### Crystals of space group R3m compared by mean nearest-neighbour distance and maximum zone-centre phonon frequency without LO shift

Using UPET at the PET-OMat-S level, the mean nearest-neighbour distance and maximum zone-centre phonon frequency without LO shift were obtained for 10 crystals of space group R3m. They are listed below.

\begin{tabular}{lrr}
\hline
crystal & mean nearest-neighbour distance (Å) & max. phonon at Γ, no LO shift (cm⁻¹) \\
\hline
TiWCN & 2.1357 & 703 \\
MnCdTe2 & 2.7714 & 179 \\
CoCuAgSn & 2.6202 & 195 \\
LaCrFeO4 & 2.0579 & 612 \\
Cd4SnTeSe4 & 2.9080 & 152 \\
MgZn4Se4S & 2.4573 & 326 \\
Co2Cu2Pt & 2.5516 & 261 \\
LiSnTeSe & 2.8703 & 232 \\
Ga3CoN & 1.9572 & 472 \\
Ge3N2 & 2.1246 & 519 \\
\hline
\end{tabular}

There is a general tendency for the mean nearest-neighbour distance to decrease as the maximum zone-centre phonon frequency without LO shift increases. Compare TiWCN with Ga3CoN: the maximum zone-centre phonon frequency without LO shift is 703 cm⁻¹ and 472 cm⁻¹ respectively, so TiWCN has the higher maximum zone-centre phonon frequency without LO shift, yet its mean nearest-neighbour distance is larger (2.1357 Å against 1.9572 Å). The mean maximum zone-centre phonon frequency without LO shift is 565 cm⁻¹ over the 3 crystals that contain nitrogen and 280 cm⁻¹ over the remainder.

Calculations of this kind do not show whether all of these crystals can be made, and some exist only on paper.